Calculated values of formation energy, volume per atom and band gap are reported here for 8 crystals that contain scandium. All calculations used PBE as implemented in CP2K 2026.2.

```
crystal    structure  formation energy (eV/atom)  volume per atom (Å³)  band gap (eV)
ScInO3           R3m                      -2.463                  13.3          2.082
ScTaSn2O6       Pmm2                      -2.331                  14.3          1.739
ScAlN2            C2                      -1.525                  10.1          0.933
Sc2BiP          R-3m                      -1.112                  22.7          0.000
Sc5Al2As7       C2/m                      -1.009                  20.3          0.000
ScAlIn4N6         Cm                      -0.437                  14.9          0.684
ScTaAl2       Pmn2_1                      -0.186                  18.7          0.000
YSc             R-3m                       0.075                  28.5          0.000
```

YSc has the largest volume per atom, at 28.5 Å³. ScAlN2 has the smallest, at 10.1 Å³. Crystals with a larger band gap tend to have a smaller volume per atom. The tendency does not hold for ScInO3 compared with ScAlN2. With band gap values of 2.082 eV and 0.933 eV, their volumes per atom are 13.3 Å³ and 10.1 Å³, so the volume per atom of ScInO3 is larger.

The band gaps here come from PBE, which usually gives smaller values than measurement.